**Density, mean nearest-neighbour distance and Young's modulus of crystals of four elements**

The table below lists the density, mean nearest-neighbour distance and Young's modulus of 13 crystals of four elements, all calculated with SevenNet-l3i5 in SevenNet 0.13.0.

| crystal | structure | density (g/cm³) | mean nearest-neighbour distance (Å) | Young's modulus (GPa) |
|---|---|---|---|---|
| ZrHfVRe3 | P6_3mc | 14.069 | 2.7315 | 29 |
| NiPdPt4Ge3 | Pm | 13.940 | 2.4889 | 55 |
| TaCo3Ru3Mo | Pm | 11.792 | 2.5549 | 119 |
| GdFeCoGe2 | I-4m2 | 8.545 | 2.4963 | 129 |
| Zr3Ti3In2C2 | P-4m2 | 6.448 | 2.3643 | 150 |
| KAgMo2C2 | P-6m2 | 6.200 | 2.3428 | 97 |
| GaCuHg2S4 | Aem2 | 6.047 | 2.3815 | 52 |
| AlInCu2O4 | C2/m | 5.673 | 1.9089 | 139 |
| Sc4AlGaN6 | C2/m | 4.659 | 2.1768 | 241 |
| AlAgTeS | P1 | 4.653 | 2.4546 | 40 |
| Ti3NbAl2C2 | P-3m1 | 4.601 | 2.3142 | 182 |
| Mg6BiSbAs2 | Ama2 | 3.786 | 2.7325 | 44 |
| Na2CaZrS4 | Pc | 2.909 | 2.6252 | 63 |

In most cases, a crystal with a larger mean nearest-neighbour distance than another has a lower Young's modulus. Among the departures from this tendency is TaCo3Ru3Mo. Its mean nearest-neighbour distance of 2.5549 Å exceeds the 2.3815 Å of GaCuHg2S4, whereas its Young's modulus (119 GPa) is higher than the 52 GPa found for GaCuHg2S4. In terms of Young's modulus, the table spans from ZrHfVRe3, at 29 GPa, up to Sc4AlGaN6, at 241 GPa.